## Crystals with the cubic perovskite structure compared by density and lattice parameter a

Calculations with LDA in VASP supplied the density and lattice parameter a shown for the 7 crystals with the cubic perovskite structure in this table. The mean atomic mass in the table is not a calculated result but follows directly from the chemical formula.

```json
[
  {"crystal": "NaGeO3", "density (g/cm³)": 4.74, "a (Å)": 3.691, "mean atomic mass (u)": 29},
  {"crystal": "KGeO3", "density (g/cm³)": 4.92, "a (Å)": 3.777, "mean atomic mass (u)": 32},
  {"crystal": "NaTiS3", "density (g/cm³)": 2.75, "a (Å)": 4.652, "mean atomic mass (u)": 33},
  {"crystal": "CsAuF3", "density (g/cm³)": 7.59, "a (Å)": 4.390, "mean atomic mass (u)": 77},
  {"crystal": "KPbO3", "density (g/cm³)": 6.58, "a (Å)": 4.203, "mean atomic mass (u)": 59},
  {"crystal": "KSnO3", "density (g/cm³)": 5.12, "a (Å)": 4.055, "mean atomic mass (u)": 41},
  {"crystal": "CsGeBr3", "density (g/cm³)": 4.75, "a (Å)": 5.378, "mean atomic mass (u)": 89}
]
```

On the whole, the mean atomic mass follows the lattice parameter a. Where the lattice parameter a is larger, the mean atomic mass is usually higher too. Not every pair follows it, however. For NaTiS3 the lattice parameter a is 4.652 Å and for KPbO3 it is 4.203 Å, so NaTiS3 has the larger lattice parameter a, but its mean atomic mass of 33 u is lower than the 59 u found for KPbO3.

Taking only the 4 crystals that contain oxygen, the lattice parameter a averages 3.931 Å, whereas the others average 4.807 Å. Of the crystals in the table, CsGeBr3 has the largest lattice parameter a, at 5.378 Å, and NaGeO3 has the smallest, at 3.691 Å. In the sequence KGeO3 3.777 Å, KSnO3 4.055 Å, KPbO3 4.203 Å, only one element changes, descending its group, and the lattice parameter a goes up each time. Volumes from LDA tend to be a little smaller than measured ones, which makes the densities slightly too high.